**Table of density of states near the Fermi level and maximum atomic spin moment for films that contain nickel**

Calculations with r2SCAN in VASP gave the density of states near the Fermi level and maximum atomic spin moment of the 19 films that contain nickel shown below. Prior to the calculations, each structure was relaxed using PBEsol.

| crystal | crystal structure | film | DOS within 0.2 eV of the Fermi level (states/eV per atom) | max. spin moment of an atom (μB) |
|---|---|---|---|---|
| AlNi3(111) | Cu3Au type | 8.1 Å | 0.62 | 0.426 |
| InNi3(10-10) | P6_3/mmc | 9.1 Å | 0.85 | 0.588 |
| Ni3Cu2Ag(11-20) | – | 7 Å, Ag at the surface | 0.76 | 0.649 |
| NiCu3(11-20) | R-3m | 3.7 Å | 0.48 | 0.695 |
| Ni2CuPt(001) | – | 8 Å, Pt at the surface | 0.96 | 0.766 |
| NiPt2Ir(010) | – | 8 Å, Ni at the surface | 1.23 | 0.816 |
| Ni5Pd(001) | P2/m | 12.2 Å | 1.20 | 0.866 |
| NiPt(110) | P4/mmm | 9.5 Å | 1.06 | 0.985 |
| NiPd(11-20) | WC type | 6.6 Å | 0.77 | 1.001 |
| Co3Ni2Ru(110) | Pmmm | 8.1 Å | 1.00 | 2.001 |
| Co2Ni(110) | I4/mmm | 5.2 Å | 0.78 | 2.017 |
| CoNiRu(11-20) | P3m1 | 6.4 Å | 1.14 | 2.051 |
| FeNiB2(010) | P2_1/m | 6.0 Å | 0.51 | 2.144 |
| CoNiPt(110) | I4mm | 7.4 Å | 1.02 | 2.167 |
| FeNi(10-11) | R-3m | 8.5 Å | 0.80 | 2.968 |
| Fe2Ni(110) | Cmme | 5.8 Å | 0.77 | 3.040 |
| Fe3Ni2(10-11) | R-3m | 9.9 Å | 1.00 | 3.086 |
| Fe4Ni(110) | I4/m | 4.4 Å | 1.03 | 3.109 |
| MnFeNi(110) | Pmmm | 8.0 Å | 0.91 | 3.556 |

No clear relation between density of states near the Fermi level and maximum atomic spin moment is apparent in this table. The maximum atomic spin moment ranges from 0.426 μB for AlNi3(111) to 3.556 μB for MnFeNi(110). With almost equal densities of states near the Fermi level, 0.76 states/eV per atom for Ni3Cu2Ag(11-20) and 0.77 states/eV per atom for Fe2Ni(110), the two crystals still differ markedly in maximum atomic spin moment: 0.649 μB against 3.040 μB. Crystals that contain iron, 6 in number, show a mean maximum atomic spin moment of 2.984 μB, while the others show 1.156 μB.